# Table of distance to the site's neighbours and change in volume per atom for point defects in crystals that contain sulfur

Listed in this table are 13 point defects in crystals that contain sulfur, together with their distance to the site's neighbours and change in volume per atom. All values were calculated with PET-OMat-S+D3(BJ) using UPET.

| crystal | crystal structure | defect | mean distance to neighbours (Å) | change in volume (%) |
|---|---|---|---|---|
| Zn4SeS3 | P3m1 | 16.7% As | 2.4471 | 1.54 |
| MoS2 | P6_3/mmc | Pd-doped, cell of 54 atoms | 2.4621 | 0.33 |
| S | P3_221 | Li-doped, cell of 27 atoms | 2.4631 | −2.81 |
| ZrTiS4 | P-3m1 | Ga-doped, cell of 24 atoms | 2.4744 | 0.54 |
| Zn5CdS6 | P3m1 | In-doped, cell of 36 atoms | 2.5002 | 1.79 |
| Ga4SeS3 | P3m1 | Cl-doped, cell of 32 atoms | 2.5291 | 0.97 |
| ZnS | wurtzite | 12.5% Te | 2.5467 | 5.13 |
| HfTiS4 | P-3m1 | As-doped, cell of 24 atoms | 2.5843 | −0.41 |
| MgZn4Se2S3 | R3m | 11.1% Cl | 2.6553 | 1.65 |
| HfSeS | P3m1 | 6.67% As | 2.6826 | −0.29 |
| Sn4Se7S | P3m1 | As-doped, cell of 36 atoms | 2.7244 | −2.34 |
| Mo2SeS3 | P3m1 | Sb-doped, cell of 24 atoms | 2.7645 | 1.01 |
| Bi2Te2S | R-3m | 14.3% Si | 2.9173 | −0.98 |

For the crystals listed, knowledge of the change in volume per atom gives little indication of the distance to the site's neighbours. The distance to the site's neighbours ranges from 2.4471 Å for Zn4SeS3 with 16.7% As to 2.9173 Å for Bi2Te2S with 14.3% Si.